## Calculated formation energy and mean nearest-neighbour distance of crystals that contain copper

For this report, the formation energy and mean nearest-neighbour distance of 8 crystals that contain copper were calculated with PBEsol using VASP 6.6.1, and the results are collected in the following table.

| crystal | formation energy (eV/atom) | mean nearest-neighbour distance (Å) |
|---|---|---|
| Cu4SnN4 (P-43m) | 0.6503 | 2.02 |
| Ni3Cu2PdSn2 (Pn-3m) | -0.2057 | 2.60 |
| CuRh2N2Cl2 (R3m) | 0.0844 | 2.05 |
| Al6CuPt (P4/mmm) | -0.3116 | 2.67 |
| NiCu2Pt (R3m) | -0.0110 | 2.51 |
| CuAg3Br4 (Pm-3m) | -0.3039 | 2.80 |
| Cu2AuSn3 (P-3m1) | -0.1297 | 2.63 |
| CuRh3 (Cu3Au type) | 0.1177 | 2.65 |

In most cases, the crystals with a larger mean nearest-neighbour distance are the ones whose formation energy is lower, so the two properties tend to change in opposite directions. An example that breaks the trend is CuRh3, whose mean nearest-neighbour distance of 2.65 Å is larger than the 2.60 Å of Ni3Cu2PdSn2, but whose formation energy of 0.1177 eV/atom is higher than the -0.2057 eV/atom of Ni3Cu2PdSn2. The two ends of the range of formation energy are Cu4SnN4, with the highest formation energy of 0.6503 eV/atom, and Al6CuPt, with the lowest formation energy of -0.3116 eV/atom. In terms of mean nearest-neighbour distance, Al6CuPt and CuRh3 are almost the same (2.67 Å against 2.65 Å), whereas their formation energy is clearly different (-0.3116 eV/atom against 0.1177 eV/atom).